Crystals that contain aluminium: calculated band gaps

The table below lists the band gaps of 8 crystals that contain aluminium, calculated at the PBE level with GPAW 26.7.0. The geometries were taken from earlier relaxations performed with PBEsol. The mean atomic mass given in the table follows from the composition alone and does not depend on the calculations.

```
crystal	structure	mean atomic mass (u)	band gap (eV)
Al3CuIr	P3m1	67	0.000
Al3NiCu2	Fmm2	44	0.000
Al6GaIn	Immm	43	0.000
K4AlAgSn2	C2/m	66	0.259
V3Al3N8	Pm	25	0.782
Y3Al3In2N8	Cm	43	1.204
Al4AsP3	P-43m	34	1.302
Mg2AlInP2O10	P2_1	26	3.842
```

The 3 crystals that contain indium have a mean band gap of 1.682 eV, while the remaining ones average 0.469 eV. A lower mean atomic mass is mostly found in crystals whose band gap is larger. For K4AlAgSn2 and Al6GaIn the tendency does not hold. With 0.259 eV, the band gap of K4AlAgSn2 is larger than the 0.000 eV of Al6GaIn, yet its mean atomic mass, 66 u, is higher than 43 u.